Calculations with PBEsol in the unnamed plane-wave code supply the maximum zone-centre phonon frequency without LO shift and effective electron mass of 8 crystals of space group P4/mmm, and the table collects the results.

<table>
<tr><th>crystal</th><th>max. phonon at Γ, no LO shift (cm⁻¹)</th><th>electron mass (mₑ)</th></tr>
<tr><td>BaYSe2F</td><td>431.1</td><td>0.31</td></tr>
<tr><td>Ba2Ti3PbO9</td><td>699.1</td><td>0.61</td></tr>
<tr><td>Ba2ZrGeO6</td><td>702.7</td><td>0.31</td></tr>
<tr><td>Ba4Zr3SnO12</td><td>719.4</td><td>0.59</td></tr>
<tr><td>Y2Al5GaN8</td><td>816.3</td><td>0.22</td></tr>
<tr><td>Ca2ZrHfO6</td><td>826.6</td><td>0.50</td></tr>
<tr><td>Ca3ZrHf2O9</td><td>828.6</td><td>0.51</td></tr>
<tr><td>BaHfAl2O6</td><td>866.4</td><td>0.53</td></tr>
</table>

Knowing the maximum zone-centre phonon frequency without LO shift of a crystal in this table tells us little about its effective electron mass, since the two are not related in any evident way. Although Y2Al5GaN8 and Ca2ZrHfO6 hardly differ in maximum zone-centre phonon frequency without LO shift (816.3 cm⁻¹ and 826.6 cm⁻¹), they are clearly apart in effective electron mass, the values being 0.22 mₑ for Y2Al5GaN8 and 0.50 mₑ for Ca2ZrHfO6. If we separate out the 3 crystals that contain hafnium, their mean maximum zone-centre phonon frequency without LO shift is 840.5 cm⁻¹, while the others average 673.7 cm⁻¹.

Calculations like these leave open whether every crystal listed here can be made. Some of them exist only on paper.